### Crystals of space group P-1: band gap on the k-point mesh and maximum atomic spin moment

Band gap on the k-point mesh and maximum atomic spin moment of 7 crystals of space group P-1, from r2SCAN calculations in VASP 6.6.1. Structures were relaxed beforehand with PBE+U. Gaps under 0.1 eV are given as zero. Mean atomic mass: from the formula, not from the calculations.

<table>
<tr><th>crystal</th><th>gap on the k-point mesh (eV)</th><th>max. spin moment of an atom (μB)</th><th>mean atomic mass (u)</th></tr>
<tr><td>VCu3I6O18</td><td>0.2</td><td>1.88</td><td>46.11</td></tr>
<tr><td>V3As2O8</td><td>0.5</td><td>2.57</td><td>33.13</td></tr>
<tr><td>La3CrReO9</td><td>0.5</td><td>2.64</td><td>57.07</td></tr>
<tr><td>KNa3MnO4</td><td>1.0</td><td>2.82</td><td>25.22</td></tr>
<tr><td>Mn2SbO5</td><td>0.1</td><td>3.76</td><td>38.95</td></tr>
<tr><td>MnHg2TeO6</td><td>0.1</td><td>4.48</td><td>67.97</td></tr>
<tr><td>KZr2MnF11</td><td>4.0</td><td>4.65</td><td>32.36</td></tr>
</table>

Where mean atomic mass is higher, band gap on the k-point mesh is mostly smaller. An exception is La3CrReO9: its mean atomic mass is higher than that of Mn2SbO5 (57.07 u against 38.95 u), yet its band gap on the k-point mesh is larger (0.5 eV against 0.1 eV).

These calculations do not show whether all of these crystals can be made. Some exist only on paper.